A look at Fermi velocity and density of states near the Fermi level in crystals of three elements

Each of the 9 crystals of three elements in this table comes with its Fermi velocity and density of states near the Fermi level, as calculated with vdW-DF in SIESTA 5.4.2. The crystal structures were relaxed beforehand with PBE, a different method from the one used for these values.

| crystal | structure | mean Fermi velocity (×10⁵ m/s) | DOS within 0.2 eV of the Fermi level (states/eV per atom) |
|---|---|---|---|
| Al2PtIr | P4/mmm | 8.3 | 0.244 |
| Al2CoIr | P4/mmm | 4.2 | 0.298 |
| TaWN2 | Imm2 | 5.3 | 0.357 |
| TaMoN2 | P-3m1 | 6.0 | 0.404 |
| ZrTiC | R3m | 3.1 | 0.584 |
| HfTiC | R3m | 3.1 | 0.626 |
| TiWC | R3m | 2.6 | 0.712 |
| FeCoPt | I4mm | 3.4 | 0.867 |
| Fe2CoPd | P-6m2 | 2.3 | 1.249 |

- Here Fermi velocity and density of states near the Fermi level pull in opposite directions. Where the Fermi velocity is higher, the density of states near the Fermi level is usually lower.
- TaMoN2 and Al2CoIr go against this trend. TaMoN2 has the higher Fermi velocity (6.0 ×10⁵ m/s against 4.2 ×10⁵ m/s), yet its density of states near the Fermi level is higher, at 0.404 states/eV per atom against 0.298 states/eV per atom.
- Averaged over the 3 crystals that contain titanium, the Fermi velocity is 2.9 ×10⁵ m/s. Averaged over all the others, it is 4.9 ×10⁵ m/s.
- No crystal in the table exceeds the Fermi velocity of Al2PtIr, at 8.3 ×10⁵ m/s, and none falls below that of Fe2CoPd, at 2.3 ×10⁵ m/s.